Table of band gap, formation energy and transverse speed of sound, crystals that contain zinc

Calculated values (PBEsol, the unnamed code) of the band gap, formation energy and transverse speed of sound are tabulated for 12 crystals that contain zinc.

| crystal | structure | band gap (eV) | formation energy (eV/atom) | transverse speed of sound (km/s) |
|---|---|---|---|---|
| Zn2CdHgS4 | R3m | 0.60 | -0.591 | 2.0 |
| HfZn3Al3 | R-3m | 0.00 | -0.135 | 3.0 |
| ZnCd2Te3 | Cmc2_1 | 0.84 | -0.383 | 1.7 |
| Zn3CdAs8 | C222 | 0.28 | -0.052 | 2.2 |
| ZnMoN2 | P6_3/mmc | 0.25 | -0.408 | 3.7 |
| ZrZn2 | cubic Laves | 0.00 | -0.314 | 2.8 |
| Mn2ZnNi | P4/mmm | 0.00 | 0.093 | 2.8 |
| Zn2HgTe3 | P6_3mc | 0.26 | -0.287 | 1.7 |
| CaMg2ZnCd2S6 | Cm | 2.07 | -1.119 | 2.1 |
| Zn3CdSeS3 | P3m1 | 1.32 | -0.721 | 2.4 |
| V2ZnAl5 | Cmmm | 0.00 | -0.233 | 4.8 |
| MgZnGe2As4 | I-4 | 0.31 | -0.167 | 2.6 |

A higher transverse speed of sound tends to go with a smaller band gap, though not in every case. Against the tendency, the band gap of Zn3CdSeS3 is larger than that of Zn2HgTe3 (1.32 eV against 0.26 eV), although Zn3CdSeS3 has the higher transverse speed of sound (2.4 km/s against 1.7 km/s). Averaged over the 5 crystals that contain cadmium, the transverse speed of sound is 2.1 km/s. Over the remaining crystals it is 3.1 km/s. Band gaps calculated with PBEsol are usually smaller than measured ones.